This table records the calculated change in volume per atom and substitution energy for 14 point defects in crystals that contain lead. All calculations were done with PBEsol in VASP.

```
crystal     crystal structure                      defect  change in volume (%)  substitution energy (eV)
GaPbBO4                  Pnma  Si-doped, cell of 28 atoms                 -5.24                    -0.929
Si3Pb                   P-4m2  Al-doped, cell of 32 atoms                 -1.49                    -0.558
Ca6Pb2SeN               Fm-3m  Cl-doped, cell of 40 atoms                 -1.28                    -0.762
SnPb3Te4                  R3m  Li-doped, cell of 32 atoms                 -1.13                    -0.467
MgPb2Te2Se               P3m1  In-doped, cell of 24 atoms                 -0.99                     0.416
MoPb2                  P6_422  In-doped, cell of 27 atoms                 -0.89                    -0.727
BaTi2PbO6                I4mm   V-doped, cell of 30 atoms                 -0.67                     2.411
Ba2ZrPbO6               Fm-3m  Sr-doped, cell of 40 atoms                 -0.49                     0.283
Zr5Pb3               P6_3/mcm  Sn-doped, cell of 32 atoms                 -0.30                    -0.827
Au2PbP2                  Cmcm  Sb-doped, cell of 30 atoms                 -0.29                     0.024
PbSO3                  P2_1/m  Tl-doped, cell of 30 atoms                  0.93                     1.808
SrPb3Se2S2               R-3m  Ba-doped, cell of 32 atoms                  1.16                     0.235
PbPSe3                 P2_1/c   I-doped, cell of 40 atoms                  1.59                     0.632
Ca3PbO                  Pm-3m   P-doped, cell of 35 atoms                  4.96                     5.011
```

Across the table, the substitution energy was generally higher for crystals whose change in volume per atom was larger. The tendency did not hold for Ba-doped SrPb3Se2S2 and V-doped BaTi2PbO6. Although the change in volume per atom of Ba-doped SrPb3Se2S2 was larger (1.16 %, compared with -0.67 %), its substitution energy came out lower (0.235 eV, compared with 2.411 eV). P-doped Ca3PbO gave the largest change in volume per atom of all the crystals listed (4.96 %), and Si-doped GaPbBO4 gave the smallest change in volume per atom (-5.24 %).

We considered neutral defects only, and their energies assumed that atoms were exchanged with the pure elements.